In this section we compare 10 point defects in crystals that contain tellurium. With PBEsol in GPAW 26.7.0, we calculate their outward shift of the neighbours, maximum shift of a host atom and defect formation energy, which the table lists.

```json
[
  {"crystal": "Ge3SnTe4", "crystal structure": "Cm", "defect": "Te vacancy (site 3 of 4), cell of 31 atoms", "mean outward shift of neighbours (Å)": -0.731, "max. shift of a host atom (Å)": 3.32, "defect formation energy (eV)": 1.65},
  {"crystal": "LiInTe2", "crystal structure": "P3m1", "defect": "In-on-Te antisite (next to 3 In and 1 Li), cell of 36 atoms", "mean outward shift of neighbours (Å)": 0.053, "max. shift of a host atom (Å)": 1.07, "defect formation energy (eV)": 1.75},
  {"crystal": "ZnCdTe2", "crystal structure": "P-4m2", "defect": "Cd vacancy, cell of 31 atoms", "mean outward shift of neighbours (Å)": -0.287, "max. shift of a host atom (Å)": 0.30, "defect formation energy (eV)": 2.32},
  {"crystal": "HfTaTe2S2", "crystal structure": "–", "defect": "Hf vacancy, sheet, cell of 35 atoms", "mean outward shift of neighbours (Å)": -0.112, "max. shift of a host atom (Å)": 0.24, "defect formation energy (eV)": 3.63},
  {"crystal": "Bi3SbTe4Se2", "crystal structure": "–", "defect": "Te vacancy (next to 1 Bi and 2 Sb), sheet, cell of 19 atoms", "mean outward shift of neighbours (Å)": -0.071, "max. shift of a host atom (Å)": 0.22, "defect formation energy (eV)": 1.25},
  {"crystal": "LiGaTe2", "crystal structure": "R3m", "defect": "Te vacancy (next to 3 Ga and 1 Li), cell of 27 atoms", "mean outward shift of neighbours (Å)": -0.065, "max. shift of a host atom (Å)": 0.16, "defect formation energy (eV)": 2.93},
  {"crystal": "BiSbTe3", "crystal structure": "–", "defect": "Bi-on-Te antisite (next to 2 Bi and 1 Sb), sheet, cell of 20 atoms", "mean outward shift of neighbours (Å)": -0.087, "max. shift of a host atom (Å)": 0.12, "defect formation energy (eV)": 1.03},
  {"crystal": "Ge3TeSeS", "crystal structure": "Cm", "defect": "S-on-Se antisite, cell of 24 atoms", "mean outward shift of neighbours (Å)": -0.045, "max. shift of a host atom (Å)": 0.09, "defect formation energy (eV)": -0.03},
  {"crystal": "RhTe2", "crystal structure": "Pa-3", "defect": "Rh vacancy, cell of 23 atoms", "mean outward shift of neighbours (Å)": -0.037, "max. shift of a host atom (Å)": 0.07, "defect formation energy (eV)": -0.28},
  {"crystal": "AgAuTe4", "crystal structure": "P2/c", "defect": "Ag-on-Au antisite, cell of 24 atoms", "mean outward shift of neighbours (Å)": 0.026, "max. shift of a host atom (Å)": 0.03, "defect formation energy (eV)": 0.32}
]
```

The maximum shift of a host atom ranges from 0.03 Å for the Ag-on-Au antisite in AgAuTe4 up to 3.32 Å for the Te vacancy in Ge3SnTe4. Crystals with a larger maximum shift of a host atom tend to have a higher defect formation energy as well. The Te vacancy in Ge3SnTe4 does not follow this trend. Its maximum shift of a host atom is larger than that of the Hf vacancy in HfTaTe2S2 (3.32 Å against 0.24 Å), but its defect formation energy is lower (1.65 eV against 3.63 eV).